# Calculated band gaps for crystals of space group Pm

The table lists the band gaps of 10 crystals of space group Pm, calculated with HSE06 in VASP 6.6.1. All structures were relaxed with r2SCAN before these calculations. The mean atomic mass is not a result of the calculations but follows from the formula.

```
crystal      mean atomic mass (u)  band gap (eV)
Zr3TiSe2O6                     48           1.95
Ga2In3Tl3C6                    84           0.00
Al2Ga2SbN3                     45           0.00
Si7Pb                          50           0.00
Al2Ga2SbAs3                    67           1.35
AlGa7C6                        42           1.31
Al2Ga2SbP3                     51           1.20
LaLu4Sc3S12                    68           2.75
Al3GaC3                        27           2.02
Ag6AsPSe8                      87           1.12
```

The band gap increases steadily along Al2Ga2SbN3 0.00 eV, Al2Ga2SbP3 1.20 eV, Al2Ga2SbAs3 1.35 eV, where only one element moves down its group. The mean atomic mass and the band gap show no clear relation in this table. The mean atomic mass barely separates Al2Ga2SbAs3 (67 u) from LaLu4Sc3S12 (68 u), while the band gap does: 1.35 eV against 2.75 eV.